# Calculated values of change in volume per atom and substitution energy for thallium-doped crystals

Using the unnamed code, PBEsol calculations were carried out for 16 thallium-doped crystals. The table holds their calculated change in volume per atom and substitution energy.

```
crystal      crystal structure                      defect  change in volume (%)  substitution energy (eV)
MgInAg2F7                 Imma  Tl-doped, cell of 44 atoms                 0.790                       2.8
GaInCuAgSe4                I-4  Tl-doped, cell of 32 atoms                 0.572                       0.8
InBiO3                     R3c  Tl-doped, cell of 40 atoms                 0.960                       2.4
Mg2Pt                   I4/mcm  Tl-doped, cell of 24 atoms                 0.728                       0.8
CdCuAgSiS4                 I-4  Tl-doped, cell of 32 atoms                 1.478                       1.1
BaIn2O4                 P2_1/m  Tl-doped, cell of 28 atoms                 1.063                       2.3
Zn3AlInO6                  R3m  Tl-doped, cell of 44 atoms                 2.484                       2.6
In4CuAg3Te8                P-4  Tl-doped, cell of 32 atoms                 0.475                       0.6
In2SnBi2                  C2/m  Tl-doped, cell of 30 atoms                 0.339                       0.0
CdP2                    Pna2_1  Tl-doped, cell of 24 atoms                 1.987                       1.3
MnHg2S3                  I-4m2  Tl-doped, cell of 24 atoms                 1.514                       0.4
MgZnCd2TeS3                 Pm  Tl-doped, cell of 32 atoms                 1.592                       1.4
WSi2                    P6_222  Tl-doped, cell of 27 atoms                 3.116                       3.5
GaCuSe2                  I-42d  Tl-doped, cell of 32 atoms                 2.104                       1.2
InAg2BSe4                  I-4  Tl-doped, cell of 32 atoms                 0.636                       0.9
AlAgO2                P6_3/mmc  Tl-doped, cell of 32 atoms                 5.529                       8.0
```

The change in volume per atom mostly rose with the substitution energy across the table. Tl-doped MgInAg2F7 and Tl-doped GaCuSe2 went against this tendency. Tl-doped MgInAg2F7 had the higher substitution energy (2.8 eV against 1.2 eV), yet its change in volume per atom (0.790 %) was smaller than that of Tl-doped GaCuSe2 (2.104 %). Tl-doped AlAgO2 had the highest substitution energy, at 8.0 eV, and Tl-doped In2SnBi2 the lowest, at 0.0 eV. The defects were neutral, and their energies refer to atoms exchanged with the pure elements.